Calculated ionisation energy, electron affinity and minimum direct gap of films that contain magnesium

The following table gives calculated values for 10 films that contain magnesium: the ionisation energy, electron affinity and minimum direct gap, obtained with PBEsol+D3(BJ) in GPAW. The crystal structures were relaxed beforehand with PBEsol.

| crystal | crystal structure | film | ionisation energy (eV) | electron affinity (eV) | minimum direct gap (eV) |
|---|---|---|---|---|---|
| MgS(110) | rock salt | 20.1 Å | 5.062 | 3.292 | 1.769 |
| MgZn3O4(11-20) | P3m1 | 4.9 Å | 5.912 | 4.023 | 1.896 |
| Mg4AlSb(11-20) | R-3m | 4.7 Å | 3.757 | 3.357 | 0.594 |
| MgZn2SeS2(11-20) | P3m1 | 3.9 Å | 6.186 | 3.175 | 3.011 |
| MgSiAs2(110) | I-42d | 10.5 Å | 5.178 | 4.277 | 0.902 |
| MgCdSe2(110) | Pmn2_1 | 7.6 Å | 5.535 | 4.494 | 1.140 |
| MgZnTe2(11-20) | P3m1 | 11.0 Å | 5.538 | 3.456 | 2.082 |
| LiMgN(101) | P4_2/mmc | 11.5 Å | 3.215 | 1.936 | 1.282 |
| MgCdTeS(11-20) | P3m1 | 8.6 Å | 5.921 | 3.996 | 1.926 |
| MgO(10-10) | wurtzite | 11.4 Å | 5.504 | 2.720 | 2.945 |

The ionisation energy mostly follows the minimum direct gap: crystals with a larger minimum direct gap generally show a higher ionisation energy. Not every pair follows the tendency. MgO(10-10) has the larger minimum direct gap (2.945 eV, compared with 1.896 eV for MgZn3O4(11-20)), yet its ionisation energy is lower (5.504 eV, compared with 5.912 eV).